**Table of calculated band gap and volume per atom for crystals of space group P2_1/c**

For 12 crystals of space group P2_1/c, the band gap and volume per atom were calculated with PBEsol using VASP. The results are collected in the following table. The band gaps obtained with PBEsol tend to be smaller than those found by measurement.

```
crystal   band gap (eV)  volume per atom (Å³)
MnSe2O6           1.272                 13.62
TiMoN             0.000                 11.87
Ag2Te             0.000                 21.82
Na3InF6           5.215                 13.57
Ti2SeS            0.000                 15.74
AgP2              0.570                 18.26
MoO3              1.335                 13.39
MgGeN2            2.410                 12.40
CrInBr3           0.208                 27.27
IrRuSe4           0.000                 17.63
CuF2              0.000                 11.22
SiPb2Se4          1.458                 27.88
```

In this table, the volume per atom shows no clear dependence on the band gap.